## Table of surface energy and mean nearest-neighbour distance for films with (001) faces

The table lists surface energy and mean nearest-neighbour distance for 14 films with (001) faces. All values were calculated at the r2SCAN level with the unnamed plane-wave code.

| crystal | crystal structure | film | surface energy (J/m²) | mean nearest-neighbour distance (Å) |
|---|---|---|---|---|
| ThPd(001) | Pnma | 11.6 Å | 1.45 | 2.9042 |
| MgSiO3(001) | C2/m | 11.1 Å | 1.70 | 1.6873 |
| Ba2CuP2O8(001) | C2/m | 19.8 Å | 0.37 | 1.7354 |
| AuSnSb(001) | P2_13 | 10.0 Å | 0.44 | 2.7000 |
| Ta4InTe4Se4(001) | F-43m | 16.8 Å | 0.18 | 2.6083 |
| Ba2HfO4(001) | I4/mmm | 13.3 Å | 0.59 | 2.2720 |
| NiRhAs(001) | P4/nmm | 12.2 Å | 1.60 | 2.4040 |
| Cu(001) | fcc | 19.6 Å | 1.76 | 2.5127 |
| PbS(001) | rock salt | 5.9 Å | 0.14 | 2.6571 |
| Pd2Pt(001) | I4/mmm | 11.9 Å | 1.74 | 2.7510 |
| RuP3(001) | P-1 | 3.6 Å | 1.47 | 2.2274 |
| ZnMoO4(001) | P2/c | 4.9 Å | 0.54 | 1.7876 |
| Al(001) | fcc | 12.1 Å | 1.10 | 2.8140 |
| RuS2(001) | Pnnm | 19.8 Å | 1.58 | 2.2475 |

- The mean nearest-neighbour distance ranges from 1.6873 Å for MgSiO3(001) to 2.9042 Å for ThPd(001).
- The mean nearest-neighbour distance does not follow the surface energy in any obvious way.
- Compare ThPd(001) and RuP3(001). The surface energy is almost equal (1.45 J/m² and 1.47 J/m²). The mean nearest-neighbour distance is clearly different (2.9042 Å and 2.2274 Å).